Calculated values of surface energy and mean nearest-neighbour distance for films that contain lithium

Calculated surface energy and mean nearest-neighbour distance of 20 films that contain lithium are collected in the table. All values were obtained with PET-OMat-S in UPET.

| crystal | crystal structure | film | surface energy (J/m²) | mean nearest-neighbour distance (Å) |
|---|---|---|---|---|
| Li2AgGe(110) | Heusler | 4.4 Å | 0.51 | 2.67 |
| LiIn2(0001) | CdI2 type | 7.2 Å | 0.62 | 3.11 |
| LiTaO3(010) | Cmcm | 15.0 Å | 2.69 | 1.90 |
| Li3As(110) | Fm-3m | 6.5 Å | 0.69 | 2.53 |
| LiPd(11-20) | WC type | 8.2 Å | 1.10 | 2.60 |
| Li3Ga2(0001) | R-3m | 18.4 Å | 1.65 | 2.61 |
| LiAl(110) | Fd-3m | 15.7 Å | 0.72 | 2.72 |
| LiAlO2(001) | P4_12_12 | 4.7 Å | 1.57 | 1.74 |
| LiCu2F5(001) | Cmcm | 4.9 Å | 0.44 | 1.89 |
| LiCrSeS(11-20) | R3m | 7.2 Å | 0.72 | 2.36 |
| LiFeN(11-20) | P6_3mc | 4.4 Å | 1.33 | 1.85 |
| LiNiO2(100) | C2/m | 4.8 Å | 1.12 | 1.85 |
| LiCoPO4(100) | I-4 | 4.8 Å | 0.55 | 1.65 |
| Li6ZnAg(10-10) | R-3m | 6.5 Å | 0.63 | 2.69 |
| Li2AuSn(110) | F-43m | 9.1 Å | 0.61 | 2.72 |
| LiInTe2(110) | I-42d | 6.9 Å | 0.29 | 2.74 |
| LiNbS2(10-10) | P6_3/mmc | 14.4 Å | 1.28 | 2.49 |
| Li2VAlO4(100) | Pmmn | 8.1 Å | 0.58 | 1.88 |
| LiZrTa(10-10) | P6_3/mmc | 4.1 Å | 1.32 | 2.86 |
| LiCl(001) | rock salt | 7.7 Å | 0.13 | 2.51 |

No systematic trend connects the surface energy with the mean nearest-neighbour distance in the table. Although their surface energy is almost equal, at 1.10 J/m² for LiPd(11-20) and 1.12 J/m² for LiNiO2(100), the two differ clearly in mean nearest-neighbour distance: 2.60 Å against 1.85 Å. The largest mean nearest-neighbour distance in the set belongs to LiIn2(0001), at 3.11 Å, while LiCoPO4(100) has the smallest mean nearest-neighbour distance, at 1.65 Å.